### Calculated transverse speed of sound and longitudinal speed of sound for crystals of space group Cm that contain sulfur

Using PBEsol in VASP, the transverse speed of sound and longitudinal speed of sound were calculated for 8 crystals of space group Cm that contain sulfur, and the results are tabulated below. The mean atomic mass column follows directly from each formula and was not calculated.

```json
[
  {"crystal": "Na2HgSnSe3S", "transverse speed of sound (km/s)": 1.26, "mean atomic mass (u)": 79.3, "longitudinal speed of sound (km/s)": 2.8},
  {"crystal": "Na2CdSnSe3S", "transverse speed of sound (km/s)": 1.11, "mean atomic mass (u)": 68.3, "longitudinal speed of sound (km/s)": 3.0},
  {"crystal": "Na2ZnSnSe3S", "transverse speed of sound (km/s)": 1.62, "mean atomic mass (u)": 62.4, "longitudinal speed of sound (km/s)": 3.4},
  {"crystal": "Y2Tl2TeS3", "transverse speed of sound (km/s)": 1.99, "mean atomic mass (u)": 101.3, "longitudinal speed of sound (km/s)": 3.5},
  {"crystal": "ZnIn2Se3S", "transverse speed of sound (km/s)": 2.00, "mean atomic mass (u)": 80.6, "longitudinal speed of sound (km/s)": 3.6},
  {"crystal": "GaAgHg2SeS3", "transverse speed of sound (km/s)": 1.64, "mean atomic mass (u)": 94.2, "longitudinal speed of sound (km/s)": 3.6},
  {"crystal": "Cd4SeS3", "transverse speed of sound (km/s)": 1.80, "mean atomic mass (u)": 78.1, "longitudinal speed of sound (km/s)": 4.0},
  {"crystal": "Mg2SeS", "transverse speed of sound (km/s)": 2.43, "mean atomic mass (u)": 39.9, "longitudinal speed of sound (km/s)": 5.2}
]
```

Values of transverse speed of sound range from 1.11 km/s for Na2CdSnSe3S to 2.43 km/s for Mg2SeS. As a tendency, a higher longitudinal speed of sound goes with a higher transverse speed of sound. Compare GaAgHg2SeS3 with Y2Tl2TeS3: the longitudinal speed of sound is 3.6 km/s against 3.5 km/s, so higher for GaAgHg2SeS3, while the transverse speed of sound of GaAgHg2SeS3 is lower, 1.64 km/s against 1.99 km/s. Crystals that contain sodium (3 in the table) average 1.33 km/s in transverse speed of sound, and the rest 1.97 km/s. With one element replaced by the next one down its group each time, the transverse speed of sound changes direction along the way: Na2ZnSnSe3S 1.62 km/s, Na2CdSnSe3S 1.11 km/s, Na2HgSnSe3S 1.26 km/s.